## Maximum atomic spin moments of crystals that contain iron from calculation

Calculations with MS2 in VASP supplied the maximum atomic spin moments shown here for 10 crystals that contain iron. All crystal structures had been relaxed with PBE before these calculations. Only the formula is needed for the mean atomic mass, so it is not a result of the calculations.

| crystal | structure | mean atomic mass (u) | max. spin moment of an atom (μB) |
|---|---|---|---|
| RbFeTe2 | C2/c | 99.1 | 3.16 |
| CsFeTe2 | C2/c | 111.0 | 3.18 |
| Fe2NiOsB4 | Pm | 50.5 | 1.80 |
| MnFe2Pt9 | P4/mmm | 160.2 | 4.00 |
| FeNi3 | Cu3Au type | 58.0 | 3.09 |
| Ca2FeMoBi4 | P-4m2 | 133.5 | 2.55 |
| Zr2FeB2 | P4/mbm | 52.0 | 0.00 |
| FeNi | P4mm | 57.3 | 2.81 |
| MnFe2Co | Pmmm | 56.4 | 3.03 |
| FeNi | P4/mmm | 57.3 | 2.79 |

Sorting by mean atomic mass shows a tendency: the higher the mean atomic mass, the larger the maximum atomic spin moment, with some departures. Ca2FeMoBi4 and FeNi3 run against this tendency: Ca2FeMoBi4 has the higher mean atomic mass of the two (133.5 u against 58.0 u), yet its maximum atomic spin moment is smaller (2.55 μB against 3.09 μB). MnFe2Pt9 has the largest maximum atomic spin moment in the table, at 4.00 μB, and Zr2FeB2 the smallest, at 0.00 μB.